**Computed density of states near the Fermi level, band gap and layer spacing of sheets that contain molybdenum**

For 8 sheets that contain molybdenum, the density of states near the Fermi level, band gap and layer spacing were calculated with r2SCAN+rVV10 in VASP. The results are given below.

```json
[
  {"crystal": "MoSnSe2S2", "form": "2 layers", "DOS within 0.2 eV of the Fermi level (states/eV per atom)": 0.29, "band gap (eV)": 0.000, "layer spacing (Å)": 6.0625},
  {"crystal": "NbWMoS6", "form": "2 layers", "DOS within 0.2 eV of the Fermi level (states/eV per atom)": 0.32, "band gap (eV)": 0.000, "layer spacing (Å)": 6.0863},
  {"crystal": "NbMoS4", "form": "2 layers", "DOS within 0.2 eV of the Fermi level (states/eV per atom)": 0.41, "band gap (eV)": 0.000, "layer spacing (Å)": 6.1261},
  {"crystal": "TaMoS4", "form": "2 layers", "DOS within 0.2 eV of the Fermi level (states/eV per atom)": 0.37, "band gap (eV)": 0.000, "layer spacing (Å)": 6.1435},
  {"crystal": "ReMoS4", "form": "2 layers", "DOS within 0.2 eV of the Fermi level (states/eV per atom)": 0.51, "band gap (eV)": 0.000, "layer spacing (Å)": 6.1861},
  {"crystal": "MoPI", "form": "4 layers", "DOS within 0.2 eV of the Fermi level (states/eV per atom)": 0.37, "band gap (eV)": 0.000, "layer spacing (Å)": 6.3521},
  {"crystal": "ReMoSe4", "form": "2 layers", "DOS within 0.2 eV of the Fermi level (states/eV per atom)": 0.46, "band gap (eV)": 0.000, "layer spacing (Å)": 6.5709},
  {"crystal": "ZrMoTe2Se2", "form": "2 layers", "DOS within 0.2 eV of the Fermi level (states/eV per atom)": 0.52, "band gap (eV)": 0.000, "layer spacing (Å)": 7.2205}
]
```

At 7.2205 Å, the layer spacing of ZrMoTe2Se2 is the largest in the set. The layer spacing of MoSnSe2S2, 6.0625 Å, is the smallest. As a rule, the layer spacing rises as the density of states near the Fermi level rises, although individual crystals deviate. Compare NbMoS4 and MoPI: the density of states near the Fermi level is 0.41 states/eV per atom for NbMoS4 and 0.37 states/eV per atom for MoPI, so NbMoS4 has the higher density of states near the Fermi level. Its layer spacing is nevertheless smaller, at 6.1261 Å against 6.3521 Å. A mean layer spacing of 6.1209 Å is found for the 5 crystals that contain sulfur. The other crystals average 6.7145 Å.